For 17 crystals that contain zinc, minimum direct gaps were calculated with HSE06 using VASP. The results are given below. Relaxation of the structures had been done separately with PBEsol. The column for mean atomic mass is computed from the formula alone.

| crystal | structure | minimum direct gap (eV) | mean atomic mass (u) |
|---|---|---|---|
| ZnF2 | rutile | 6.07 | 34.5 |
| MgZn3CdSe5 | R3m | 2.09 | 72.8 |
| TiZnGaIr | F-43m | 1.17 | 93.8 |
| ZnSe | wurtzite | 2.55 | 72.2 |
| ZnCd2Se3 | I-4m2 | 1.77 | 87.9 |
| ZnWO4 | P2/c | 4.35 | 52.2 |
| MgZnGe2O6 | R3 | 5.01 | 33.1 |
| Zn3BeSeS3 | R3m | 3.11 | 47.5 |
| Zn2SeS | P6_3mc | 2.73 | 60.4 |
| ZnS | P6_3/mmc | 2.42 | 48.7 |
| Zn3CdTe4 | Pm | 2.00 | 102.4 |
| ZnCdSe2 | R3m | 1.78 | 83.9 |
| Hf4Zn3SnO12 | Im-3 | 4.89 | 61.0 |
| Zn2CdS3 | Imm2 | 2.88 | 56.6 |
| Zn4TeSe3 | P3m1 | 1.61 | 78.3 |
| Zn5Se2S3 | I-4m2 | 2.95 | 58.1 |
| La2ZnNiO6 | R-3 | 2.62 | 49.8 |

The minimum direct gap ranges from 1.17 eV for TiZnGaIr to 6.07 eV for ZnF2. A higher mean atomic mass mostly goes with a smaller minimum direct gap in this table. Hf4Zn3SnO12 and ZnS do not follow this tendency. Hf4Zn3SnO12 has the higher mean atomic mass (61.0 u against 48.7 u), but its minimum direct gap is larger (4.89 eV against 2.42 eV). Zn2SeS and Hf4Zn3SnO12 have nearly the same mean atomic mass (60.4 u and 61.0 u) but clearly different minimum direct gaps (2.73 eV and 4.89 eV). Of the crystals listed, 4 contain oxygen. Their mean minimum direct gap is 4.22 eV, against 2.55 eV for the others.